For 12 point defects in crystals that contain magnesium, change in volume per atom and distance to the site's neighbours were computed with PBEsol, using VASP, and are collected below.

| crystal | crystal structure | defect | change in volume (%) | mean distance to neighbours (Å) |
|---|---|---|---|---|
| MgSi2B2 | Pnnm | 12.5% N | -4.7 | 1.55 |
| MgZn3O4 | P3m1 | Ga-doped, −2% biaxial strain in the (0001) plane, cell of 32 atoms | 0.6 | 1.89 |
| Mg2SiGeN4 | Pc | C-doped, cell of 32 atoms | 1.2 | 2.00 |
| MgMnO3 | R-3 | In-doped, cell of 40 atoms | 1.9 | 2.16 |
| Mg2SiGeO6 | R3 | Ga-doped, cell of 40 atoms | 1.9 | 2.20 |
| Mg5ZnO6 | C2/m | 20% Au | 8.8 | 2.32 |
| Mg7ZnO8 | P2/m | As-doped, cell of 32 atoms | 8.0 | 2.37 |
| MgTe | wurtzite | P-doped, cell of 36 atoms | -1.7 | 2.49 |
| MgCd5Se4S2 | P3m1 | 20% Ga | -1.2 | 2.53 |
| Mg3As2 | P-3m1 | Si-doped, cell of 30 atoms | 0.1 | 2.72 |
| SrMgSe2 | R-3m | 12.5% Br, −1.5% biaxial strain in the (0001) plane | 0.9 | 3.01 |
| KMgP | P4/nmm | Sr-doped, cell of 24 atoms | -0.3 | 3.51 |

Range of change in volume per atom: from -4.7 % for MgSi2B2 with 12.5% N up to 8.8 % for Mg5ZnO6 with 20% Au. Plotted against each other, distance to the site's neighbours and change in volume per atom scatter without a clear trend in this set.